Calculations with PBEsol in the unnamed plane-wave code gave the Debye temperature, band gap, density and Poisson's ratio of the 13 crystals that contain selenium in this table.

| crystal | elastic Debye temperature (K) | band gap (eV) | density (g/cm³) | Poisson's ratio |
|---|---|---|---|---|
| K4Se3S3 (P1) | 202.12 | 0.851 | 2.89 | 0.26 |
| NaYSeS (Cm) | 311.38 | 1.903 | 3.94 | 0.23 |
| Ga4SeS3 (Pm) | 215.05 | 1.647 | 4.09 | 0.28 |
| Mg2Cd4SeS5 (P3m1) | 235.06 | 0.935 | 4.16 | 0.36 |
| Nb2Se5 (Pmmn) | 119.14 | 0.000 | 4.73 | 0.41 |
| Zn5TeSe2S2 (Imm2) | 284.92 | 1.083 | 5.09 | 0.31 |
| Cd2SeS (Cm) | 196.67 | 0.791 | 5.29 | 0.37 |
| Zn2Cd2TeSe2S (P3m1) | 211.82 | 0.000 | 5.45 | 0.34 |
| Sn4Se7S (R3m) | 219.16 | 0.182 | 5.64 | 0.24 |
| Ga2CuAgTe3Se (Pc) | 205.30 | 0.000 | 5.94 | 0.33 |
| GeSn2TeSe3 (Cm) | 180.73 | 0.000 | 6.10 | 0.35 |
| LaInSe3 (Pnma) | 205.06 | 0.885 | 6.31 | 0.34 |
| Zr3Te2Se (Cmcm) | 349.63 | 0.000 | 7.67 | 0.25 |

Nb2Se5 has the highest Poisson's ratio in the table, 0.41. NaYSeS has the lowest Poisson's ratio, 0.23. As a tendency, the Poisson's ratio is lower where the Debye temperature is higher. Mg2Cd4SeS5 and K4Se3S3 go against it. Although the Debye temperature of Mg2Cd4SeS5 (235.06 K) is higher than that of K4Se3S3 (202.12 K), its Poisson's ratio (0.36) is higher than the 0.26 of K4Se3S3. For the 3 crystals that contain cadmium, the mean Poisson's ratio is 0.36. For the rest it is 0.30. The Debye temperature of K4Se3S3, 202.12 K, is close to that of LaInSe3, 205.06 K. The Poisson's ratio is not: 0.26 for K4Se3S3, 0.34 for LaInSe3.